Results for point defects in crystals that contain bismuth: maximum atomic spin moment and maximum gap near the Fermi level

The table gives maximum atomic spin moment and maximum gap near the Fermi level of 8 point defects in crystals that contain bismuth. These are calculated values, obtained with rVV10 in the unnamed code.

```
crystal      crystal structure                                      defect  max. spin moment of an atom (μB)  max. gap near the Fermi level (eV)
Hg3Bi2S2Cl8               C2/m                                    16.7% Pb                             0.107                                 2.5
Bi2SeO5                   Aem2  Bi vacancy (site 2 of 3), cell of 31 atoms                             0.527                                 1.9
SrBi2O4                   C2/m                   P-doped, cell of 28 atoms                             0.510                                 1.0
GeBi2Te4                  R-3m                  Ti-doped, cell of 28 atoms                             0.865                                 0.5
Bi2S2O                  P4/nmm                                        5% P                             0.461                                 0.5
BiS2                      C2/m                   I-doped, cell of 36 atoms                             0.477                                 0.4
GeBi2Sb2Te7               P3m1  Bi vacancy (site 1 of 2), cell of 47 atoms                             0.097                                 0.3
Bi2Te3                    R-3m                  Mn-doped, cell of 35 atoms                             3.916                                 0.2
```

The maximum gap near the Fermi level ranges from 0.2 eV for Mn-doped Bi2Te3 to 2.5 eV for Hg3Bi2S2Cl8 with 16.7% Pb. There is no clear trend between the maximum gap near the Fermi level and the maximum atomic spin moment here. Grouped by whether they contain tellurium: mean maximum gap near the Fermi level is 0.3 eV for the 3 that do and 1.3 eV for those that do not.